The following table gives the volume per atom and maximum atomic spin moment for 8 crystals that contain bismuth. Every entry is the result of an r2SCAN calculation performed with VASP 6.6.1.

\begin{tabular}{lrrr}
\hline
crystal & structure & volume per atom (Å³) & max. spin moment of an atom (μB) \\
\hline
NiBiO3 & Imma & 11.2 & 1.0 \\
RbV2BiO6 & I-42m & 11.6 & 1.1 \\
ZrFePbBiO6 & Imm2 & 14.2 & 4.1 \\
In2Co3Bi2 & C2/m & 19.6 & 1.7 \\
MnPtBi & P4\_2/mmc & 22.3 & 4.3 \\
GdPtBi & half-Heusler & 25.6 & 6.8 \\
GdBi & rock salt & 32.4 & 6.8 \\
RbMnBi & P4/nmm & 33.8 & 4.3 \\
\hline
\end{tabular}

Averaged over the 3 crystals that contain oxygen, the maximum atomic spin moment is 2.1 μB. For the remaining crystals the mean is 4.8 μB. On the whole, crystals with a larger maximum atomic spin moment also have a larger volume per atom, although the rule is not without exceptions. A counterexample: GdPtBi (maximum atomic spin moment 6.8 μB, volume per atom 25.6 Å³) and RbMnBi (maximum atomic spin moment 4.3 μB, volume per atom 33.8 Å³). The maximum atomic spin moment of GdPtBi is larger, yet its volume per atom is smaller.